Here we look at 8 crystals of space group P2/m. Their formation energy and effective electron mass were calculated with r2SCAN+D3(BJ), using GPAW, and are given in the table. Unlike the other columns, the mean atomic mass is taken from the formula and not from the calculations.

\begin{tabular}{lrrr}
\hline
crystal & mean atomic mass (u) & formation energy (eV/atom) & electron mass (mₑ) \\
\hline
BiSbTe2Se & 133 & -0.27 & 0.099 \\
MgZnI4 & 100 & -1.15 & 0.523 \\
ZrPtSn2Se8 & 96 & -0.68 & 0.474 \\
PtSnSe2S2 & 89 & -0.52 & 0.563 \\
HfPtS4 & 84 & -1.12 & 0.453 \\
PtSnS4 & 74 & -0.58 & 0.513 \\
ZrSn3S8 & 59 & -0.89 & 0.527 \\
ZnCdH4O4 & 25 & -1.20 & 0.346 \\
\hline
\end{tabular}

Looking at the effective electron mass, the two ends are PtSnSe2S2 (0.563 mₑ) and BiSbTe2Se (0.099 mₑ). For these crystals, the mean atomic mass does not follow the effective electron mass in any obvious way.